Computed work function and density of states near the Fermi level for films with (100) faces

This table holds work function and density of states near the Fermi level for 12 films with (100) faces. The calculations used PBEsol as implemented in SIESTA. The relaxed structures come from r2SCAN.

| crystal | crystal structure | film | work function (eV) | DOS within 0.2 eV of the Fermi level (states/eV per atom) |
|---|---|---|---|---|
| CoNi2Si6(100) | I4/mmm | 7.6 Å | 4.852 | 0.257 |
| KLaNb2O6(100) | I-42m | 11.3 Å | 2.770 | 0.347 |
| Al6CuRu2(100) | C2/m | 8.4 Å | 3.701 | 0.357 |
| LaCuAuGe2(100) | I-4m2 | 10.7 Å | 3.805 | 0.400 |
| NbWSi2Ge2(100) | C2/m | 12.2 Å | 4.177 | 0.554 |
| LaPd2Sb2(100) | P4/nmm | 9.3 Å | 4.038 | 0.556 |
| Nb2CN(100) | Imm2 | 6.0 Å | 3.720 | 0.609 |
| Lu2Pd2Pb(100) | P4/mbm | 3.8 Å | 3.455 | 0.704 |
| WMo(100) | C2/m | 8.9 Å | 4.488 | 0.812 |
| TaW(100) | Cmmm | 8.0 Å | 3.361 | 1.017 |
| TaMo2(100) | Fmmm | 7.9 Å | 3.438 | 1.071 |
| Ni2PtRu3(100) | Pmma | 7.4 Å | 4.909 | 1.727 |

Knowing the density of states near the Fermi level of a crystal here does not tell much about its work function. The highest density of states near the Fermi level is found for Ni2PtRu3(100) (1.727 states/eV per atom), the lowest density of states near the Fermi level for CoNi2Si6(100) (0.257 states/eV per atom).